This entry records calculated formation energy and net spin moment per atom for 12 crystals that contain iron. All values were obtained with PBEsol as implemented in Quantum ESPRESSO.

```
crystal,formation energy (eV/atom),net moment per atom (μB)
Fe6GeAs (R-3m),-0.10,1.26
Mn3Fe5 (Cmm2),0.05,1.63
Fe2CoNi (Pmmm),0.01,1.81
Fe6Si3SnPb2 (P3m1),-0.02,0.60
FeNiB2 (P2_1/c),-0.40,0.05
Mn3Fe2Ni4Pt3 (Pm),-0.09,1.38
MnFeCoNi9 (P4mm),-0.06,1.15
FeCo2Pd3 (Cm),0.03,1.27
AlFeCo2 (Cmmm),-0.31,1.25
MnFe2Ni5Pd4 (Pmm2),-0.07,1.19
Mn2Fe3Co3 (Pmmm),0.07,2.04
MnFe2Co3P3 (Amm2),-0.64,0.80
```

- A higher formation energy generally goes together with a larger net spin moment per atom in this table.
- Fe6Si3SnPb2 and Fe6GeAs run against this tendency. Fe6Si3SnPb2 has the higher formation energy of the two (-0.02 eV/atom against -0.10 eV/atom), yet its net spin moment per atom is smaller (0.60 μB against 1.26 μB).
- The same departure is seen for MnFeCoNi9 relative to Mn3Fe2Ni4Pt3. Although MnFeCoNi9 has the higher formation energy (-0.06 eV/atom against -0.09 eV/atom for Mn3Fe2Ni4Pt3), its net spin moment per atom, 1.15 μB, is smaller than that of Mn3Fe2Ni4Pt3, which is 1.38 μB.
- The highest formation energy in the table belongs to Mn2Fe3Co3, at 0.07 eV/atom. The lowest belongs to MnFe2Co3P3, at -0.64 eV/atom.